Here are 6 crystals of space group P-4m2. Their Young's modulus and mean nearest-neighbour distance were calculated with vdW-DF-C09 in SIESTA.

\begin{tabular}{lrr}
\hline
crystal & Young's modulus (GPa) & mean nearest-neighbour distance (Å) \\
\hline
CsKCdSe2 & 19 & 3.01 \\
In3AgSb2Te2 & 43 & 2.81 \\
Si2GeSn & 107 & 2.49 \\
Zn2SeS & 54 & 2.35 \\
In2PN & 87 & 2.32 \\
InAlN2 & 182 & 1.99 \\
\hline
\end{tabular}

Where the Young's modulus is higher, the mean nearest-neighbour distance is mostly smaller. Si2GeSn and Zn2SeS go against this: Si2GeSn has the higher Young's modulus (107 GPa vs 54 GPa), yet its mean nearest-neighbour distance is larger (2.49 Å vs 2.35 Å). CsKCdSe2 has the largest mean nearest-neighbour distance (3.01 Å), InAlN2 the smallest (1.99 Å).